# Volume per atom and formation energy for a set of crystals of four elements

The values in the table come from LDA calculations in VASP and give the volume per atom and formation energy of 11 crystals of four elements.

```
crystal     structure  volume per atom (Å³)  formation energy (eV/atom)
Na2Hg2CS        P-6m2                19.758                       0.416
CuAgPdSn        F-43m                15.451                      -0.152
GeBiSbS4        I-4m2                22.872                      -0.298
AlGaIn2Se6      P-6m2                23.756                      -0.460
KTlTeCl6     P4_2/mmc                25.865                      -1.189
Zn2AlAgO4       I-42m                11.701                      -1.897
CaMnSO2        P4/mmm                12.713                      -1.909
TiPbSO2        P4/mmm                14.695                      -2.012
HfTaPb2O6      P4/mmm                13.275                      -2.643
ZrTiPb2O6        Amm2                13.087                      -2.745
ScAl2BiO6      P4/mmm                 9.766                      -2.875
```

The formation energy is highest for Na2Hg2CS, at 0.416 eV/atom, and lowest for ScAl2BiO6, at -2.875 eV/atom. Crystals with a higher formation energy tend to have a larger volume per atom as well, though the relation is not strict. The tendency does not hold for Na2Hg2CS and KTlTeCl6. With 0.416 eV/atom against -1.189 eV/atom, Na2Hg2CS has the higher formation energy, yet its volume per atom is smaller: 19.758 Å³ against 25.865 Å³. The mean formation energy is -2.347 eV/atom among the 6 crystals that contain oxygen and -0.337 eV/atom among the others.